The table lists the mean nearest-neighbour distance and Young's modulus of 13 crystals of space group R3m. All values were calculated with PET-OMat-S in UPET 0.3.1.

```
crystal      mean nearest-neighbour distance (Å)  Young's modulus (GPa)
AlIn2As2P5                                 2.439                   53.9
Si3GeSn4                                   2.586                   51.7
Si3Ge3PbC                                  2.199                   77.8
Y2Sc4GaN7                                  2.287                  245.3
In2SbP                                     2.659                   53.4
Ge2SnN4                                    2.002                  300.2
Nb3V3Fe2                                   2.596                  164.5
TiNbAsC                                    2.315                  200.1
AlGa2In2As5                                2.523                   77.6
Co2Ni3Cu2                                  2.478                  210.8
Hf2TiNb2N5                                 2.197                  313.5
Al3GaSb3As                                 2.612                   75.2
HfTaNb2C4                                  2.252                  426.2
```

A trend links the two properties. When the Young's modulus is higher, the mean nearest-neighbour distance is usually smaller. An exception is Nb3V3Fe2. Its Young's modulus of 164.5 GPa is higher than the 53.9 GPa of AlIn2As2P5. Its mean nearest-neighbour distance of 2.596 Å is larger than the 2.439 Å of AlIn2As2P5. Another exception involves Co2Ni3Cu2 and Si3Ge3PbC. Co2Ni3Cu2 has the higher Young's modulus, with 210.8 GPa compared with 77.8 GPa for Si3Ge3PbC. Even so, its mean nearest-neighbour distance of 2.478 Å is larger than the 2.199 Å of Si3Ge3PbC. The Young's modulus is highest for HfTaNb2C4, at 426.2 GPa, and lowest for Si3GeSn4, at 51.7 GPa.